**Table of minimum direct gaps for crystals of two elements**

Below are the minimum direct gaps of 12 crystals of two elements. The values come from TPSS calculations done in Quantum ESPRESSO, not from measurement. The relaxation of the structures was carried out with PBE+D3(BJ), before the calculations reported here. The mean atomic mass is listed for reference and follows from the formula, not from any calculation.

| crystal | mean atomic mass (u) | minimum direct gap (eV) |
|---|---|---|
| CuI (wurtzite) | 95 | 1.5 |
| CuI (P3m1) | 95 | 1.7 |
| HfS2 (CdI2 type) | 81 | 1.9 |
| BaCl2 (CdI2 type) | 69 | 5.6 |
| BaCl2 (P-62m) | 69 | 4.8 |
| HfCl4 (P2/c) | 64 | 4.1 |
| CdCl2 (fluorite) | 61 | 2.7 |
| CdCl2 (CdI2 type) | 61 | 3.9 |
| CdCl2 (R-3m) | 61 | 3.9 |
| CdCl2 (P-4m2) | 61 | 3.2 |
| MoS2 (P6_3/mmc) | 53 | 1.7 |
| MoS2 (R3m) | 53 | 1.8 |

The mean atomic mass does not follow the minimum direct gap in any clear way in this set. Splitting the table helps here: 7 crystals contain chlorine, with a mean minimum direct gap of 4.0 eV, while the other crystals average 1.7 eV. The minimum direct gap ranges from 1.5 eV for CuI (wurtzite) to 5.6 eV for BaCl2 (CdI2 type).